Band gap and effective hole mass of crystals that contain indium

The band gap and effective hole mass of 8 crystals that contain indium are tabulated below. I obtained them from calculations with r2SCAN, carried out in the unnamed code.

```
crystal         structure  band gap (eV)  hole mass (mₑ)
AlIn5As2P4             Cm            1.1            0.18
InBiC3N6              R3c            3.0            2.44
YInTeSe              Ima2            0.3            0.23
Al2In4SbAs3P2          P1            0.8            0.19
GaInBN3              P3m1            1.2            0.38
Al4GaIn5Sb8As2         C2            0.6            0.11
AlInP2                R3m            1.6            0.30
Al2Ga3InP6             P1            1.9            0.27
```

I see a tendency for the band gap to follow the effective hole mass: where the effective hole mass is larger, the band gap is mostly larger too. An example against the trend: YInTeSe has a larger effective hole mass than AlIn5As2P4, 0.23 mₑ compared with 0.18 mₑ, and still a smaller band gap, 0.3 eV compared with 1.1 eV. Of all entries, InBiC3N6 shows the largest band gap (3.0 eV), while YInTeSe shows the smallest band gap (0.3 eV).